Listed here are 12 crystals of two elements with their minimum direct gaps, calculated with PBEsol in Quantum ESPRESSO. Structural relaxation had been done with r2SCAN before these calculations. The mean atomic mass needs no calculation. It follows from the formula.

| crystal | mean atomic mass (u) | minimum direct gap (eV) |
|---|---|---|
| SiGe3 (R3m) | 61.49 | 0.34 |
| GeO2 (C222_1) | 34.88 | 3.54 |
| Y2Se3 (R-3c) | 82.95 | 2.12 |
| Li2O (antifluorite) | 9.96 | 5.45 |
| TiO2 (Pbcn) | 26.62 | 2.66 |
| Y2O3 (Pbcn) | 45.16 | 4.27 |
| NaH (rock salt) | 12.00 | 4.52 |
| La2O3 (Pbcn) | 65.16 | 3.93 |
| CaBr2 (rutile) | 66.63 | 4.35 |
| Al2O3 (C2/m) | 20.39 | 4.92 |
| SiO2 (C222_1) | 20.03 | 5.70 |
| SrC2 (I4/mmm) | 37.21 | 2.36 |

Crystals with a higher mean atomic mass mostly have a smaller minimum direct gap. CaBr2 and TiO2 go against this tendency. The mean atomic mass of CaBr2 is higher (66.63 u against 26.62 u), yet its minimum direct gap is larger (4.35 eV against 2.66 eV). Crystals that contain oxygen (7 of them) have a mean minimum direct gap of 4.35 eV, compared with 2.74 eV for the others.